# Crystals of the CsCl type compared by degree of spin polarisation near the Fermi level, lattice parameter a and density of states near the Fermi level

For 9 crystals of the CsCl type, the degree of spin polarisation near the Fermi level, lattice parameter a and density of states near the Fermi level below were computed with optB86b-vdW using VASP 6.6.1.

```
crystal,degree of spin polarisation (%),a (Å),DOS within 0.2 eV of the Fermi level (states/eV per atom)
MnFe,51.6,2.788,1.150
FeCo,68.8,2.815,0.847
FeNi,82.8,2.824,1.577
MnCo,80.2,2.826,0.906
ZnFe,50.4,2.898,1.095
MnAl,82.5,2.927,1.030
MnZn,45.8,2.961,0.583
FePd,86.0,3.020,1.456
MnPt,42.5,3.097,0.610
```

- Crystals with a higher density of states near the Fermi level mostly have a higher degree of spin polarisation near the Fermi level as well.
- Compare MnFe and MnCo: the density of states near the Fermi level is 1.150 states/eV per atom against 0.906 states/eV per atom, so higher for MnFe, but the degree of spin polarisation near the Fermi level of MnFe, 51.6 %, is lower than the 80.2 % of MnCo.
- ZnFe and FeCo likewise run against the trend, since the density of states near the Fermi level of ZnFe is higher, 1.095 states/eV per atom compared with 0.847 states/eV per atom, while its degree of spin polarisation near the Fermi level is lower, 50.4 % compared with 68.8 %.
- Of all entries, FePd has the highest degree of spin polarisation near the Fermi level, at 86.0 %, while MnPt has the lowest, at 42.5 %.